Calculated volume per atom, formation energy, bulk modulus and Debye temperature of crystals that contain silicon

With HSE06 in the unnamed plane-wave code, the volume per atom, formation energy, bulk modulus and Debye temperature were calculated for 16 crystals that contain silicon, and the table collects the results.

```
crystal	volume per atom (Å³)	formation energy (eV/atom)	bulk modulus (GPa)	elastic Debye temperature (K)
Si3Ge2SnN8 (Pm)	11.9	-0.478	202	628.5
SiGe4SnN8 (Pm)	12.6	-0.131	167	556.6
V3WSi2 (Fmm2)	13.3	-0.439	235	537.9
LiCoIrSi (F-43m)	10.9	-0.547	223	526.6
Zn2CdCo6Si3 (Cmmm)	11.4	-0.045	189	514.6
CaSiF6 (Fm-3m)	15.4	-3.670	66	454.9
NiSi (Pnma)	11.8	-0.526	167	434.2
NiPtSi2 (Pmn2_1)	13.5	-0.650	188	409.3
ZnAl2SiAs4 (I-42m)	22.3	-0.453	76	388.5
ZrTa2SiC4 (P3m1)	13.6	-0.059	191	386.9
LaZnSi (P6_3/mmc)	22.6	-0.717	80	384.6
ZnAlGaSiAs4 (I-4)	22.3	-0.413	75	374.5
NiSiGe (P4/mmm)	14.1	-0.253	137	357.5
ZnSiSbAs (I2_12_12_1)	24.5	-0.128	64	323.0
MgCu2SiSe2S2 (Fmm2)	20.5	-0.766	67	319.7
MgSiSbAs (I2_12_12_1)	26.6	-0.236	55	293.1
```

Of the crystals listed, Si3Ge2SnN8 has the highest Debye temperature, at 628.5 K, and MgSiSbAs the lowest Debye temperature, at 293.1 K. As a tendency, crystals whose Debye temperature is higher have a smaller volume per atom. The tendency does not hold for ZnAl2SiAs4 and NiSiGe: the Debye temperature of ZnAl2SiAs4 is higher (388.5 K against 357.5 K), but its volume per atom, 22.3 Å³, is larger than that of NiSiGe, 14.1 Å³. Among the crystals, 4 contain arsenic. Their mean Debye temperature is 344.8 K, that of the others 459.3 K. Nearly equal in Debye temperature (388.5 K and 386.9 K), ZnAl2SiAs4 and ZrTa2SiC4 differ clearly in volume per atom (22.3 Å³ and 13.6 Å³).

Such calculations leave open whether each crystal here can actually be made, and a few are known only on paper.